## Point defects in crystals that contain titanium and their calculated gap between filled and empty levels and defect formation energy

What you see in the table are the gap between filled and empty levels and defect formation energy of 11 point defects in crystals that contain titanium, calculated with PBE using CP2K.

| crystal | crystal structure | defect | gap between filled and empty levels (eV) | defect formation energy (eV) |
|---|---|---|---|---|
| HfTiO4 | P-42_1m | Hf-on-Ti antisite, cell of 24 atoms | 2.437 | −1.80 |
| TiSiO4 | Cmmm | Ti-on-Si antisite, −2% biaxial strain in the (001) plane, cell of 24 atoms | 1.409 | −1.08 |
| HfTiS4 | Pc | Hf-on-Ti antisite, cell of 24 atoms | 0.650 | −1.07 |
| TiO2 | Pnma | Li interstitial, cell of 25 atoms | 0.000 | −1.04 |
| Hf3TiO8 | I-42m | Ti interstitial, cell of 25 atoms | 0.242 | 1.90 |
| ZrHf2TiO8 | Pmm2 | Cu interstitial, cell of 25 atoms | 0.000 | 3.06 |
| LiTi2SbS6 | R3 | Li-on-Ti antisite (site 2 of 2), cell of 30 atoms | 0.000 | 3.53 |
| ZrTi2Pb3O9 | Pmm2 | O vacancy (site 5 of 6), cell of 29 atoms | 0.716 | 5.15 |
| TiTaGaO6 | P4_2nm | Ga-on-Ti antisite, cell of 36 atoms | 0.000 | 5.47 |
| TiSi2O6 | C222 | Si vacancy, cell of 35 atoms | 2.441 | 12.96 |
| Zr2HfTiO8 | I-4 | Zr vacancy (4-fold site), cell of 23 atoms | 2.984 | 13.81 |

The Hf-on-Ti antisite in HfTiO4 (2.437 eV) and the Si vacancy in TiSi2O6 (2.441 eV) are close in gap between filled and empty levels. In defect formation energy they are clearly apart, at −1.80 eV and 12.96 eV. If you look for a relation between the gap between filled and empty levels and the defect formation energy here, you won't find a clear one.

We treat the defects as neutral, and the energies refer to exchanging atoms with the pure elements.